Calculations with rev-vdW-DF2 in VASP 6.6.1 gave the outward shift of the neighbours, defect formation energy and maximum shift of a host atom of 9 point defects in crystals that contain tellurium shown in the table.

| crystal | crystal structure | defect | mean outward shift of neighbours (Å) | defect formation energy (eV) | max. shift of a host atom (Å) |
|---|---|---|---|---|---|
| WMoTe3Se | Cm | Te vacancy (site 6 of 6), cell of 23 atoms | −0.062 | 2.815 | 0.09 |
| NbWTeS3 | P3m1 | W vacancy, +0.8% biaxial strain in the (0001) plane, cell of 23 atoms | −0.011 | 3.051 | 0.27 |
| HfWTe2S2 | P-6m2 | Hf vacancy, cell of 23 atoms | −0.058 | 5.965 | 0.57 |
| W2TeSe3 | P3m1 | Se-on-Te antisite, cell of 24 atoms | −0.033 | −0.907 | 0.03 |
| SnBiSbTe4 | R3m | Bi-on-Te antisite (next to 3 Bi), cell of 28 atoms | −0.107 | 0.555 | 0.12 |
| Sc2Ge2Te5 | P-3m1 | Te vacancy (next to 3 Ge and 3 Sc), cell of 35 atoms | −0.198 | 2.489 | 0.58 |
| WMoTe4 | Pmma | Te vacancy (next to 2 Mo and 1 W), cell of 23 atoms | −0.113 | 2.886 | 0.15 |
| W2Mo2Te5S3 | Pm | Te-on-W antisite (next to 6 Te), cell of 24 atoms | 0.274 | 2.927 | 0.63 |
| Pt4TeSe3S4 | Cm | Pt-on-S antisite (site 2 of 4), cell of 24 atoms | −0.007 | 0.977 | 0.14 |

- A higher defect formation energy mostly goes with a larger maximum shift of a host atom.
- The Te vacancy in WMoTe3Se departs from the tendency relative to the Pt-on-S antisite in Pt4TeSe3S4: defect formation energy 2.815 eV against 0.977 eV, maximum shift of a host atom 0.09 Å against 0.14 Å. Its maximum shift of a host atom is thus smaller although its defect formation energy is higher.
- The highest defect formation energy in the table is that of the Hf vacancy in HfWTe2S2 (5.965 eV), the lowest that of the Se-on-Te antisite in W2TeSe3 (−0.907 eV).
- Mean defect formation energy: 0.962 eV for the 3 crystals that contain selenium, 2.979 eV for the rest.

Neutral defects only. Atoms added or removed are exchanged with the pure elements.